The table below gives the Debye temperature, lattice parameter a, elastic constant C13 and Young's modulus of 9 crystals of space group P-3m1 that contain nitrogen, all calculated with MACE-MPA-0 in MACE.

| crystal | elastic Debye temperature (K) | a (Å) | C13 (GPa) | Young's modulus (GPa) |
|---|---|---|---|---|
| Li2ZrN2 | 763.4 | 3.328 | 66.2 | 262.07 |
| Sc5AlN6 | 888.7 | 3.153 | 83.1 | 367.30 |
| Hf3C2N | 547.6 | 3.253 | 142.6 | 463.86 |
| Zr3C2N | 733.4 | 3.315 | 145.8 | 445.34 |
| Nb2SiN3 | 678.4 | 2.896 | 153.6 | 353.61 |
| Ti5NbN6 | 794.1 | 3.011 | 178.8 | 388.71 |
| TiTaN2 | 577.0 | 2.961 | 186.3 | 382.06 |
| TiNbN2 | 738.9 | 2.953 | 207.3 | 410.74 |
| TiVN2 | 787.2 | 2.886 | 216.8 | 364.34 |

- There is a tendency for the elastic constant C13 to be lower in crystals whose lattice parameter a is larger.
- Zr3C2N and Sc5AlN6 go against this. The lattice parameter a of Zr3C2N is larger (3.315 Å against 3.153 Å), but its elastic constant C13 is higher (145.8 GPa against 83.1 GPa).
- Of the crystals, 4 contain titanium. Their mean lattice parameter a is 2.953 Å, that of the others 3.189 Å.